Results for crystals that contain silver: net spin moment per atom and degree of spin polarisation near the Fermi level

This table gives the net spin moment per atom and degree of spin polarisation near the Fermi level of 14 crystals that contain silver. The values are results of calculations with PBE in SIESTA 5.4.2. Each structure had first been relaxed with a different method, PBEsol. The mean atomic mass is not a result of the calculations. It follows directly from the formula.

| crystal | structure | net moment per atom (μB) | mean atomic mass (u) | degree of spin polarisation (%) |
|---|---|---|---|---|
| MnAgP | P-62m | 1.262 | 65 | 33.9 |
| Co5Ni4Ag | P3m1 | 1.126 | 64 | 69.1 |
| MnAgGe | I4/mmm | 1.052 | 78 | 1.1 |
| LiMn2AgO4 | Pmm2 | 0.983 | 36 | 73.4 |
| VMnAg5 | Cm | 0.974 | 92 | 48.6 |
| CoAg | R-3m | 0.856 | 83 | 73.0 |
| CoAg | P4/nmm | 0.816 | 83 | 57.4 |
| InCo3CuAg | P3m1 | 0.639 | 77 | 69.0 |
| CrAgO2 | R-3m | 0.579 | 48 | 84.1 |
| CoCu2Ag | R-3m | 0.403 | 73 | 55.0 |
| CoCuAg2 | Ama2 | 0.371 | 85 | 57.4 |
| ScV2AgO6 | I-42m | 0.200 | 35 | 95.2 |
| TiCo6AgC2 | P4/mmm | 0.161 | 53 | 55.0 |
| Al2CoAg | P4/mmm | 0.132 | 55 | 10.4 |

At the top of the range lies MnAgP, with a net spin moment per atom of 1.262 μB. At the bottom lies Al2CoAg, with 0.132 μB. Here the mean atomic mass does not follow the net spin moment per atom in any clear way.

A similar net spin moment per atom does not imply a similar mean atomic mass. For LiMn2AgO4 the values are 0.983 μB and 36 u. For VMnAg5 they are 0.974 μB and 92 u. We may divide the table into two groups. The 4 crystals that contain manganese have a mean net spin moment per atom of 1.068 μB. The others have one of 0.528 μB.